Here we give the mean nearest-neighbour distance and minimum direct gap for 8 crystals that contain boron. These are calculated values, obtained with PBEsol+D3(BJ) in GPAW. Mean atomic masses were not computed in this study but derived from the formulas.

<table>
<tr><th>crystal</th><th>mean atomic mass (u)</th><th>mean nearest-neighbour distance (Å)</th><th>minimum direct gap (eV)</th></tr>
<tr><td>Al2BAsP2 (I-4m2)</td><td>33.61</td><td>2.21</td><td>0.6</td></tr>
<tr><td>AlBAs2 (R3m)</td><td>46.91</td><td>2.16</td><td>0.6</td></tr>
<tr><td>Al2BP3 (P3m1)</td><td>26.28</td><td>2.16</td><td>1.3</td></tr>
<tr><td>B2SbAs (P-4m2)</td><td>54.58</td><td>2.12</td><td>0.8</td></tr>
<tr><td>B2AsP (P-4m2)</td><td>31.88</td><td>1.98</td><td>1.2</td></tr>
<tr><td>AlBPN (P-6m2)</td><td>20.69</td><td>1.82</td><td>0.7</td></tr>
<tr><td>BS (P-3m1)</td><td>21.44</td><td>1.81</td><td>2.9</td></tr>
<tr><td>AlB3N4 (P-43m)</td><td>14.43</td><td>1.63</td><td>3.4</td></tr>
</table>

- At the two ends of the mean nearest-neighbour distance range stand Al2BAsP2, at the top with 2.21 Å, and AlB3N4, at the bottom with 1.63 Å.
- There is a general trend for the mean atomic mass and the mean nearest-neighbour distance to rise together, although it does not hold for every crystal.
- The rule does not hold for every pair. Although B2SbAs has the higher mean atomic mass (54.58 u, compared with 33.61 u for Al2BAsP2), its mean nearest-neighbour distance of 2.12 Å is smaller than the 2.21 Å of Al2BAsP2.